## Screening of crystals of the CsCl type by density, lattice parameter a and Fermi velocity

We ran PBE calculations in VASP for 9 crystals of the CsCl type. The table gives the resulting density, lattice parameter a and Fermi velocity for each of them.

```
crystal,density (g/cm³),a (Å),mean Fermi velocity (×10⁵ m/s)
LiPb,7.85,3.564,13.53
InSi,5.57,3.493,12.95
ZnPd,9.86,3.070,6.56
BaCd,5.39,4.253,5.93
ZnRe,14.81,3.044,5.48
ScAg,6.24,3.438,4.30
AgW,14.55,3.217,3.72
MgMo,5.86,3.242,3.67
TiIn,6.96,3.386,2.36
```

The density and the lattice parameter a pull in opposite directions. A higher density usually means a smaller lattice parameter a. An exception to this trend shows up with LiPb and MgMo. Although LiPb has the higher density of the two (7.85 g/cm³ against 5.86 g/cm³), its lattice parameter a is larger, at 3.564 Å against 3.242 Å. ZnRe stands out with the highest density in the table (14.81 g/cm³), and BaCd has the lowest density (5.39 g/cm³).